## Computed maximum atomic spin moment and work function of selected films that contain iron

For 7 films that contain iron, the maximum atomic spin moment and work function were calculated with the unnamed code at the LDA level. The results are given in the table.

\begin{tabular}{lrrrr}
\hline
crystal & crystal structure & film & max. spin moment of an atom (μB) & work function (eV) \\
\hline
TiFe2(10-10) & P6\_3/mmc & 11.9 Å & 1.848 & 4.35 \\
NaFeO2(11-20) & R-3m & 8.6 Å & 2.280 & 3.36 \\
Fe3CoB2(110) & Fmm2 & 8.8 Å & 2.302 & 4.82 \\
Li2FeNiO4(100) & I-4m2 & 5.9 Å & 2.666 & 4.42 \\
FeCoNi(010) & Imm2 & 5.2 Å & 2.690 & 5.10 \\
Fe3CoNiPt(11-20) & P3m1 & 6.0 Å & 2.710 & 5.31 \\
FeCo2Pt(010) & C2/m & 7.7 Å & 2.853 & 4.88 \\
\hline
\end{tabular}

The work function and the maximum atomic spin moment are found to rise together in most cases. Not every pair fits. For TiFe2(10-10) the work function is 4.35 eV and the maximum atomic spin moment is 1.848 μB. For NaFeO2(11-20) they are 3.36 eV and 2.280 μB. The maximum atomic spin moment of TiFe2(10-10) is smaller, although its work function is larger.